This page gathers volume per atom, shear modulus and Poisson's ratio for 9 crystals that contain palladium. None of these numbers are measured. They come from EAM calculations run in LAMMPS 22 Jul 2025.

```
crystal	volume per atom (Å³)	shear modulus (GPa)	Poisson's ratio
Fe2CoPd (P2/m)	12.39	46.6	0.365
FeCo2Pd3 (Cm)	13.19	47.1	0.376
FeCo2Pd (P-6m2)	12.30	50.0	0.358
Fe2NiPd5 (I4/mmm)	13.69	55.8	0.363
Ni3Pd (Pmmm)	12.04	56.9	0.332
Fe2Ni5Pd (I4/mmm)	11.70	61.5	0.318
Fe4Co3Pd (Cmmm)	11.76	65.9	0.341
Ni12Pd2Pt (C2/m)	11.78	66.0	0.332
Fe4Pd (R-3m)	12.18	71.2	0.328
```

The highest Poisson's ratio in the table belongs to FeCo2Pd3 (0.376). The lowest Poisson's ratio belongs to Fe2Ni5Pd (0.318). If you compare pairs of crystals, the one with the higher shear modulus mostly has the lower Poisson's ratio. Not every pair follows this. For Ni12Pd2Pt the shear modulus is 66.0 GPa and the Poisson's ratio is 0.332. For Fe2Ni5Pd they are 61.5 GPa and 0.318. So the higher shear modulus here comes with the higher Poisson's ratio.